# Calculated band gaps for crystals of space group P-43m

We calculated the band gaps of 10 crystals of space group P-43m with LDA, using ABINIT. The table collects the results. The geometries come from an earlier relaxation with r2SCAN, not from the method used for the values. The column with the mean atomic mass needs no calculation. The formula fixes it.

| crystal | mean atomic mass (u) | band gap (eV) |
|---|---|---|
| HgPb3S4 | 119 | 0.00 |
| Mg3Cu3Bi4 | 110 | 0.00 |
| Mg3Cu3As4 | 56 | 0.00 |
| Si3As4 | 55 | 0.37 |
| Hg3PbS4 | 117 | 0.53 |
| GaAl3As4 | 56 | 0.98 |
| Al4As3P | 45 | 1.26 |
| Zn3BeS4 | 42 | 2.58 |
| Mg3ZnO4 | 25 | 2.74 |
| GaAl3N4 | 26 | 3.39 |

Crystals with a larger band gap mostly have a lower mean atomic mass. Mg3Cu3As4 and Hg3PbS4 are one counterexample. The band gap of Hg3PbS4 (0.53 eV) is larger than that of Mg3Cu3As4 (0.00 eV), but the mean atomic mass of Hg3PbS4 (117 u) is higher than that of Mg3Cu3As4 (56 u).